Crystals of two elements: calculated Sommerfeld coefficient and maximum lasting d-shell moment

For 17 crystals of two elements, the Sommerfeld coefficient and maximum lasting d-shell moment listed in the table are results of calculations carried out with w2dynamics at the PBEsol+DMFT level. The geometries entering these calculations stem from an earlier relaxation with r2SCAN. The DMFT results are for the paramagnetic state at 600 K.

```json
[
  {"crystal": "AlRh", "structure": "CsCl type", "Sommerfeld coefficient γ (mJ/(K²·mol of atoms))": 0.59, "max. lasting moment of a d shell (μB)": 0.03},
  {"crystal": "Al5Co", "structure": "I4/mcm", "Sommerfeld coefficient γ (mJ/(K²·mol of atoms))": 0.73, "max. lasting moment of a d shell (μB)": 0.03},
  {"crystal": "InPd5", "structure": "R32", "Sommerfeld coefficient γ (mJ/(K²·mol of atoms))": 1.11, "max. lasting moment of a d shell (μB)": 0.04},
  {"crystal": "VW3", "structure": "Fm-3m", "Sommerfeld coefficient γ (mJ/(K²·mol of atoms))": 1.12, "max. lasting moment of a d shell (μB)": 0.06},
  {"crystal": "Al5Ru", "structure": "I4/mcm", "Sommerfeld coefficient γ (mJ/(K²·mol of atoms))": 1.13, "max. lasting moment of a d shell (μB)": 0.06},
  {"crystal": "Pd2W", "structure": "I4/mmm", "Sommerfeld coefficient γ (mJ/(K²·mol of atoms))": 1.39, "max. lasting moment of a d shell (μB)": 0.01},
  {"crystal": "Mo2Si", "structure": "P-62m", "Sommerfeld coefficient γ (mJ/(K²·mol of atoms))": 1.50, "max. lasting moment of a d shell (μB)": 0.10},
  {"crystal": "MoGe", "structure": "P2_13", "Sommerfeld coefficient γ (mJ/(K²·mol of atoms))": 2.00, "max. lasting moment of a d shell (μB)": 0.16},
  {"crystal": "V5S4", "structure": "I4/m", "Sommerfeld coefficient γ (mJ/(K²·mol of atoms))": 2.10, "max. lasting moment of a d shell (μB)": 0.25},
  {"crystal": "Ru4W", "structure": "I4/m", "Sommerfeld coefficient γ (mJ/(K²·mol of atoms))": 2.89, "max. lasting moment of a d shell (μB)": 0.11},
  {"crystal": "Ta2Ru", "structure": "I4/mmm", "Sommerfeld coefficient γ (mJ/(K²·mol of atoms))": 3.00, "max. lasting moment of a d shell (μB)": 0.16},
  {"crystal": "NbS", "structure": "P6_3/mmc", "Sommerfeld coefficient γ (mJ/(K²·mol of atoms))": 3.00, "max. lasting moment of a d shell (μB)": 0.21},
  {"crystal": "Ta3Nb", "structure": "Fm-3m", "Sommerfeld coefficient γ (mJ/(K²·mol of atoms))": 3.26, "max. lasting moment of a d shell (μB)": 0.14},
  {"crystal": "AuPd3", "structure": "I4/mmm", "Sommerfeld coefficient γ (mJ/(K²·mol of atoms))": 4.28, "max. lasting moment of a d shell (μB)": 0.12},
  {"crystal": "TaV", "structure": "P4/nmm", "Sommerfeld coefficient γ (mJ/(K²·mol of atoms))": 4.85, "max. lasting moment of a d shell (μB)": 0.41},
  {"crystal": "TaV", "structure": "CsCl type", "Sommerfeld coefficient γ (mJ/(K²·mol of atoms))": 5.13, "max. lasting moment of a d shell (μB)": 0.51},
  {"crystal": "Fe7Ni", "structure": "Fm-3m", "Sommerfeld coefficient γ (mJ/(K²·mol of atoms))": 18.74, "max. lasting moment of a d shell (μB)": 1.78}
]
```

Of the crystals in the table, Fe7Ni has the largest Sommerfeld coefficient, at 18.74 mJ/(K²·mol of atoms), while AlRh has the smallest, at 0.59 mJ/(K²·mol of atoms). In most of these crystals a larger Sommerfeld coefficient is matched by a larger maximum lasting d-shell moment, although this holds as a tendency rather than a rule.

A counterexample is provided by AuPd3, whose Sommerfeld coefficient is larger than that of V5S4 (4.28 mJ/(K²·mol of atoms) against 2.10 mJ/(K²·mol of atoms)) while its maximum lasting d-shell moment is smaller (0.12 μB against 0.25 μB). The comparison of Pd2W with InPd5 also breaks the pattern: with 1.39 mJ/(K²·mol of atoms) against 1.11 mJ/(K²·mol of atoms), Pd2W has the larger Sommerfeld coefficient of the two, while its maximum lasting d-shell moment (0.01 μB) is smaller than that of InPd5 (0.04 μB).